**Crystals of space group Pmm2 that contain oxygen compared by lattice parameter a and band gap**

The following table gives calculated lattice parameter a and band gap for 19 crystals of space group Pmm2 that contain oxygen. The calculations used PBEsol and were carried out in SIESTA.

| crystal | a (Å) | band gap (eV) |
|---|---|---|
| GaTlSeO | 3.1015 | 0.000 |
| KGaSeO | 3.3335 | 0.000 |
| RbGaSeO | 3.3459 | 0.000 |
| CsGaSeO | 3.4109 | 0.000 |
| LaCoSeO2 | 3.4434 | 0.000 |
| CrW2MoO12 | 3.7026 | 0.000 |
| WSnO5 | 3.8218 | 0.224 |
| Ta3NbO10 | 3.8227 | 1.619 |
| Cs2TaNbO6 | 3.8253 | 1.756 |
| Ti3NbO8 | 3.8520 | 0.000 |
| TaSn2BiO6 | 3.8693 | 1.496 |
| Ca2TaBiO6 | 3.8900 | 1.549 |
| BaCaTi2O6 | 3.8915 | 2.037 |
| Li2TaNbO6 | 3.9071 | 1.776 |
| ZrTi2Pb3O9 | 3.9897 | 2.098 |
| SrCaZr2O6 | 4.0811 | 3.251 |
| Ba2ScNbO6 | 4.0858 | 0.866 |
| Ba2ZrTiO6 | 4.1013 | 2.308 |
| BaHf2PbO6 | 4.1433 | 3.391 |

- Of the crystals listed, BaHf2PbO6 has the largest lattice parameter a (4.1433 Å) and GaTlSeO has the smallest lattice parameter a (3.1015 Å).
- Sorting by lattice parameter a and by band gap gives broadly similar orders, since crystals with a larger lattice parameter a tend to have a larger band gap.
- A counterexample: Ba2ScNbO6 (lattice parameter a 4.0858 Å, band gap 0.866 eV) and Cs2TaNbO6 (lattice parameter a 3.8253 Å, band gap 1.756 eV). The lattice parameter a of Ba2ScNbO6 is larger, yet its band gap is smaller.

With PBEsol, calculated band gaps are usually lower than those measured.